This table contains 13 films that contain oxygen. Their ionisation energy and minimum direct gap were computed with TPSS in VASP 6.6.1. The crystal structures had previously been relaxed with r2SCAN.

```
crystal,crystal structure,film,ionisation energy (eV),minimum direct gap (eV)
SiO2(0001),P3_221,5.5 Å,8.3,3.94
GeO2(101),rutile,4.8 Å,8.2,3.56
SiGeO4(100),Cmmm,12.3 Å,8.1,3.19
GeSnO4(010),Cmmm,6.6 Å,7.7,1.59
In2O3(0001),R-3c,7.3 Å,6.4,1.70
ZnO(110),zinc blende,8.0 Å,5.8,1.32
LiInO2(110),I4_1/amd,9.2 Å,5.4,1.78
Hf2N2O(101),I4/mmm,11.2 Å,4.9,2.80
Li5AlO4(010),Pmmn,12.8 Å,4.8,3.44
NaSbO2(001),C2/c,10.9 Å,4.7,1.83
CuBiSeO(100),P4/nmm,3.9 Å,3.8,0.57
Cs2O(11-20),R-3m,12.4 Å,2.0,1.04
RbO(100),Immm,10.4 Å,2.0,1.09
```

A general tendency is observed for the minimum direct gap and the ionisation energy to rise together. The tendency is not followed by Li5AlO4(010) and GeSnO4(010). Although the minimum direct gap of Li5AlO4(010) is larger (3.44 eV against 1.59 eV), its ionisation energy is lower than that of GeSnO4(010) (4.8 eV against 7.7 eV). A similar exception is presented by NaSbO2(001) in comparison with ZnO(110). Although a larger minimum direct gap is computed for NaSbO2(001) (1.83 eV, against 1.32 eV for ZnO(110)), an ionisation energy of 4.7 eV is obtained, which is lower than the value of 5.8 eV for ZnO(110).